Crystals that contain indium: volume per atom and shear modulus

Table of volume per atom and shear modulus for 13 crystals that contain indium. The calculations were done in MACE 0.3.16 with MACE-MPA-0.

| crystal | structure | volume per atom (Å³) | shear modulus (GPa) |
|---|---|---|---|
| ScIn3O6 | R3 | 12.9 | 64.8 |
| Al3In3Co2Au2 | Pm | 17.9 | 39.6 |
| AlGa2InSb4 | Cm | 31.3 | 23.2 |
| InCu6Sn | P-6m2 | 14.4 | 34.4 |
| InTe | rock salt | 31.2 | 15.0 |
| InNiAg | P3m1 | 16.5 | 23.9 |
| Ga2InB2P5 | I-4m2 | 17.6 | 36.9 |
| AlInNi2 | P4/mmm | 13.9 | 47.2 |
| InHO | Fddd | 12.5 | 48.0 |
| InAg6Sn | P-6m2 | 19.3 | 19.5 |
| AlInAg2Te4 | I-4 | 33.3 | 12.8 |
| AlIn4N5 | R-3m | 12.1 | 97.7 |
| YAl2Ga4InN8 | Cm | 12.6 | 68.4 |

The shear modulus of AlIn4N5 is highest in the table at 97.7 GPa, while that of AlInAg2Te4 is lowest at 12.8 GPa. On the whole, crystals with a higher shear modulus have a smaller volume per atom, though not every pair follows this. Compare Al3In3Co2Au2 with InCu6Sn: shear modulus is 39.6 GPa and 34.4 GPa, volume per atom is 17.9 Å³ and 14.4 Å³. So Al3In3Co2Au2 has the higher shear modulus but the larger volume per atom. The 3 crystals that contain silver have a mean shear modulus of 18.7 GPa. For the others the mean is 47.5 GPa.